## Computed values of defect formation energy and maximum shift of a host atom for point defects in crystals that contain tantalum

This table records the defect formation energy and maximum shift of a host atom calculated for 13 point defects in crystals that contain tantalum. SevenNet was used with SevenNet-l3i5 throughout.

| crystal | crystal structure | defect | defect formation energy (eV) | max. shift of a host atom (Å) |
|---|---|---|---|---|
| TaAl | P4/mmm | Ta interstitial, cell of 33 atoms | 3.30 | 2.169 |
| Ta2O5 | Pbam | O vacancy (site 2 of 3), cell of 27 atoms | 5.91 | 0.878 |
| Ta3NbO10 | Amm2 | Ta vacancy (site 3 of 3), cell of 27 atoms | 17.90 | 0.415 |
| YTaSi2O8 | I-4m2 | O vacancy (site 1 of 2), cell of 35 atoms | 5.29 | 0.356 |
| NaLiTa2O6 | R3 | Ta-on-Li antisite, cell of 40 atoms | 3.75 | 0.242 |
| Ba2LaTaO6 | R-3 | Ba vacancy, cell of 29 atoms | 7.42 | 0.227 |
| Li2TaNbO6 | R3 | Li vacancy (site 1 of 2), cell of 39 atoms | 4.65 | 0.140 |
| TaNbN2 | Imm2 | Ta vacancy, cell of 31 atoms | 3.46 | 0.133 |
| TaW2 | Fmmm | Ta vacancy, −1.2% biaxial strain in the (001) plane, cell of 35 atoms | 3.16 | 0.105 |
| TaNb2N3 | P-6m2 | N vacancy (next to 6 Nb), +1.5% biaxial strain in the (0001) plane, cell of 23 atoms | 3.62 | 0.058 |
| Ta3Nb2CN4 | P3m1 | C vacancy, cell of 39 atoms | 1.22 | 0.058 |
| TiTaNbC3 | P3m1 | Ta-on-Nb antisite, cell of 24 atoms | −0.32 | 0.015 |
| MgTaNbO6 | P4_2nm | Ta-on-Nb antisite, cell of 36 atoms | −1.18 | 0.014 |

Crystals with a higher defect formation energy mostly had a larger maximum shift of a host atom as well. One counterexample was the Ba vacancy in Ba2LaTaO6, whose defect formation energy of 7.42 eV was higher than that of the Ta interstitial in TaAl, at 3.30 eV. Its maximum shift of a host atom, 0.227 Å, was nevertheless smaller than the 2.169 Å found for the Ta interstitial in TaAl. A mean maximum shift of a host atom of 0.119 Å was found for the 7 crystals that contain niobium, compared with 0.663 Å for the remaining ones.

The defects were neutral, and their energies were for atoms exchanged with the pure elements.